## Crystals that contain gallium and their calculated formation energy, band gap, elastic constant C13 and elastic constant C11

The following table holds 13 crystals that contain gallium. For each of them the formation energy, band gap, elastic constant C13 and elastic constant C11 were calculated with PBEsol, and the program used was the unnamed code.

| crystal | formation energy (eV/atom) | band gap (eV) | C13 (GPa) | C11 (GPa) |
|---|---|---|---|---|
| Al2GaBiAs2 (P3m1) | −0.154 | 0.00 | 30.4 | 102 |
| NbGaF6 (R-3) | −2.757 | 3.25 | 1.8 | 4 |
| Al2GaCo3 (P4/mmm) | −0.527 | 0.00 | 147.5 | 292 |
| Li2GaInS4 (I-4) | −1.002 | 2.53 | 38.1 | 57 |
| Al4GaCo5 (P4/mmm) | −0.564 | 0.00 | 142.4 | 300 |
| GaInTe2 (I4/mcm) | −0.267 | 0.00 | 21.2 | 44 |
| CaGaAsO (P6_3mc) | −1.637 | 1.62 | 35.1 | 142 |
| AlGa5As5P (P3m1) | −0.333 | 0.65 | 31.0 | 136 |
| GaRh3Ge2 (P6/mmm) | −0.481 | 0.00 | 111.2 | 281 |
| AlGa4P2N3 (R3m) | −0.419 | 0.00 | 65.9 | 221 |
| Ga3In2P5 (R3m) | −0.295 | 0.78 | 40.0 | 136 |
| AlGaSbP (P3m1) | −0.249 | 0.24 | 31.0 | 122 |
| LaAl2GaO6 (R3) | −2.807 | 3.93 | 101.5 | 342 |

The elastic constant C11 is highest for LaAl2GaO6, at 342 GPa, and lowest for NbGaF6, at 4 GPa. As a rule of thumb, a higher elastic constant C11 goes with a higher elastic constant C13 in this table, with some exceptions. AlGa5As5P and Li2GaInS4 go against the tendency. Although the elastic constant C11 of AlGa5As5P is higher (136 GPa versus 57 GPa), its elastic constant C13 is lower than that of Li2GaInS4 (31.0 GPa versus 38.1 GPa). If we take the 3 crystals that contain indium, their elastic constant C11 averages 79 GPa. For the rest of the table the average is 194 GPa. Calculations of this kind do not tell us whether all of these crystals can actually be made. Some of them exist only on paper.